## Computed mean nearest-neighbour distance and formation energy of crystals that contain zirconium

Calculations with r2SCAN+D3(BJ), performed in the unnamed code, yield the mean nearest-neighbour distance and formation energy of the 7 crystals that contain zirconium listed below.

```
crystal,structure,mean nearest-neighbour distance (Å),formation energy (eV/atom)
ZrSn3Se8,P2/m,2.6974,-0.69
Zr2Sn2SeS7,P3m1,2.5795,-1.22
Zr4Te5S3,Cm,2.6932,-1.35
Zr3SiS8,P-3m1,2.4339,-1.50
ZrSnO4,I4_1/a,2.0038,-2.78
ZrSnTe4,P2/m,2.9133,-0.56
ZrSi3S8,P-3m1,2.3527,-0.90
```

The mean nearest-neighbour distance ranges from 2.0038 Å for ZrSnO4 to 2.9133 Å for ZrSnTe4. The formation energy and the mean nearest-neighbour distance tend to rise together across the table. An exception is ZrSi3S8 compared with Zr4Te5S3. Although ZrSi3S8 has the higher formation energy, -0.90 eV/atom against -1.35 eV/atom, its mean nearest-neighbour distance of 2.3527 Å is smaller than the 2.6932 Å of Zr4Te5S3.